Calculated lattice parameter b, band gap and lattice parameter a for crystals of space group Pm that contain arsenic

The table below lists lattice parameter b, band gap and lattice parameter a for 7 crystals of space group Pm that contain arsenic. All values are calculated, using rev-vdW-DF2 in CP2K 2026.2.

| crystal | b (Å) | band gap (eV) | a (Å) |
|---|---|---|---|
| AlIn3As2P2 | 4.20 | 0.331 | 6.9197 |
| Ga2B2Sb3As | 4.00 | 0.000 | 6.8713 |
| AlGaIn2As2P2 | 4.11 | 0.336 | 6.7816 |
| AlGa2InAs2P2 | 4.03 | 0.443 | 6.6433 |
| AlGa3As2P2 | 3.96 | 0.819 | 6.5311 |
| WAsBr | 3.30 | 0.000 | 6.0526 |
| ZrPtAs2Br2 | 3.62 | 0.000 | 5.3286 |

For lattice parameter b, AlIn3As2P2 is at the top with 4.20 Å. WAsBr is at the bottom with 3.30 Å. Crystals with a larger lattice parameter a mostly have a larger lattice parameter b as well. It's a tendency, not a rule. Ga2B2Sb3As and AlGaIn2As2P2 go against this. Ga2B2Sb3As has the larger lattice parameter a of the two (6.8713 Å against 6.7816 Å), but its lattice parameter b is smaller: 4.00 Å against 4.11 Å. The 4 crystals that contain phosphorus have a mean lattice parameter b of 4.08 Å. The others average 3.64 Å.